For each of 15 crystals of space group Cmcm, the density and volume per atom were calculated with LDA in CP2K and entered in the table below.

| crystal | density (g/cm³) | volume per atom (Å³) |
|---|---|---|
| SiH4 | 1.599 | 6.7 |
| GeH4 | 3.276 | 7.8 |
| TiHS2 | 3.293 | 14.2 |
| MgTi2O5 | 3.751 | 11.1 |
| CrPO4 | 4.106 | 9.9 |
| SnH4 | 4.116 | 9.9 |
| TiSi2 | 4.221 | 13.6 |
| Al2O3 | 4.265 | 7.9 |
| CrNiO4 | 4.597 | 10.5 |
| Sn3SO6 | 4.947 | 16.3 |
| CuBiSCl2 | 6.127 | 20.4 |
| CdSe | 6.694 | 23.7 |
| LaTe3 | 6.947 | 31.2 |
| ZrNi | 7.968 | 15.6 |
| AgSb | 8.807 | 21.6 |

Of the crystals in the table, LaTe3 has the largest volume per atom, at 31.2 Å³, and SiH4 the smallest, at 6.7 Å³. The density and the volume per atom broadly go together: crystals whose density is higher mostly have a larger volume per atom. Al2O3 and TiHS2 do not fit the pattern. With 4.265 g/cm³, Al2O3 has a higher density than TiHS2 with 3.293 g/cm³, yet the volume per atom of Al2O3 (7.9 Å³) is smaller than that of TiHS2 (14.2 Å³). Dividing the mean atomic mass in u by the volume per atom in Å³ and multiplying by 1.6605 gives the density in g/cm³. Each step down the group gives a higher value of volume per atom: SiH4 6.7 Å³, GeH4 7.8 Å³, SnH4 9.9 Å³.

LDA usually gives volumes slightly smaller than measured, and hence densities slightly too high.